For 7 films with (001) faces that contain silicon, the density of states near the Fermi level and work function were calculated with r2SCAN using the unnamed plane-wave code. The values are given below. The structures used were not relaxed with the present method but had been relaxed earlier with PBE.

| crystal | crystal structure | film | DOS within 0.2 eV of the Fermi level (states/eV per atom) | work function (eV) |
|---|---|---|---|---|
| NiSi(001) | Pnma | 5.6 Å | 0.639 | 4.4 |
| Ta3SiGe5(001) | C2 | 6.8 Å | 0.587 | 4.4 |
| Mn2SiGe(001) | P2_1 | 4.6 Å | 0.524 | 4.3 |
| Ni2RuSi6(001) | Immm | 11.7 Å | 0.365 | 5.0 |
| NiPdSi2(001) | P2_1/m | 17.8 Å | 0.360 | 4.7 |
| Pd2SiGe(001) | P2_1 | 10.7 Å | 0.269 | 4.6 |
| HfTiSi4(001) | C2/m | 21.7 Å | 0.201 | 4.3 |

In terms of density of states near the Fermi level, NiSi(001) comes out on top with 0.639 states/eV per atom, and HfTiSi4(001) at the bottom with 0.201 states/eV per atom. Within this table, work function cannot be predicted from density of states near the Fermi level in any evident way.